## Volume per atom and density of crystals of space group P-1

Below are volume per atom and density for 7 crystals of space group P-1. They come from calculations with LDA, carried out in VASP. The mean atomic mass column comes from the formulas, not from the calculations.

```
crystal	volume per atom (Å³)	density (g/cm³)	mean atomic mass (u)
SiO2	17.25	1.9	20.0
BN	8.66	2.4	12.4
BaH	25.05	4.6	69.2
Ti	15.85	5.0	47.9
Ge	18.16	6.6	72.6
Zn	13.91	7.8	65.4
Re	14.39	21.5	186.2
```

- Broadly, a higher density comes with a higher mean atomic mass in this table, although the pattern is not strict.
- The tendency does not hold for BN and SiO2. Although BN has the higher density, 2.4 g/cm³ compared with 1.9 g/cm³, its mean atomic mass of 12.4 u is lower than the 20.0 u of SiO2.
- SiO2 has the heavier atoms, yet it is less dense than BN. The volume per atom settles this: 17.25 Å³ for SiO2 against 8.66 Å³ for BN. Because density is mass per atom over volume per atom, the larger volume is the whole reason.
- The density is highest for Re, with 21.5 g/cm³, and lowest for SiO2, with 1.9 g/cm³.